Calculated band gap and effective hole mass of crystals that contain hafnium

This table shows the band gap and effective hole mass of 11 crystals that contain hafnium. None of the values is measured: all were calculated in VASP with r2SCAN.

```
crystal             band gap (eV)  hole mass (mₑ)
HfTiSe4 (P2_1)              0.319            0.32
Hf2GeN4 (P-3m1)             0.798            0.89
HfSe2 (Pca2_1)              1.133            0.29
BaHfS3 (P3m1)               1.684            0.87
HfTiSi2O8 (Immm)            1.841            1.74
SrHfAl2O6 (P4/mmm)          2.561            0.85
HfTi3O8 (I-42m)             2.934            1.48
ZrHf2TiO8 (C2/m)            2.948            2.12
HfSn3O8 (P2)                3.026            2.41
ZrHf2TiO8 (I-42m)           3.802            1.64
HfSiO4 (P-3m1)              4.363            1.37
```

- Crystals with a larger band gap tend to have a larger effective hole mass as well.
- An exception is HfSiO4. Its band gap (4.363 eV) is larger than that of HfTiSi2O8 (1.841 eV), while its effective hole mass (1.37 mₑ) is smaller than that of HfTiSi2O8 (1.74 mₑ).
- Among the crystals in the table, HfSn3O8 has the largest effective hole mass (2.41 mₑ), and HfSe2 has the smallest effective hole mass (0.29 mₑ).
- Among the crystals, 7 contain oxygen. Their mean effective hole mass is 1.66 mₑ, against 0.59 mₑ for the other crystals.

It should be kept in mind that these calculations say nothing about whether every crystal here can be made. Some are known only as calculated structures.